Using UPET 0.3.1 with PET-MAD-S 1.6, we calculated the maximum zone-centre phonon frequency without LO shift and formation energy for 6 crystals that contain arsenic. The table shows what came out.

```
crystal,"max. phonon at Γ, no LO shift (cm⁻¹)",formation energy (eV/atom)
AlGa4AsN6 (P3m1),720,-0.504
AuAsF4 (Cmmm),438,-1.372
Al3Ga2Sb2As3 (R3m),374,-0.399
AlGa2In2As5 (R3m),370,-0.427
Ga4Sb2AsP (P3m1),352,-0.289
GaBiAsP (Pmm2),291,0.056
```

The maximum zone-centre phonon frequency without LO shift and the formation energy mostly move in opposite directions here. The tendency does not hold everywhere. Compare AlGa4AsN6 and AuAsF4: the maximum zone-centre phonon frequency without LO shift is 720 cm⁻¹ for AlGa4AsN6 and 438 cm⁻¹ for AuAsF4, while the formation energy is -0.504 eV/atom for AlGa4AsN6 and -1.372 eV/atom for AuAsF4, so the formation energy of AlGa4AsN6 is higher. GaBiAsP has the highest formation energy here, 0.056 eV/atom, while AuAsF4 has the lowest formation energy, -1.372 eV/atom.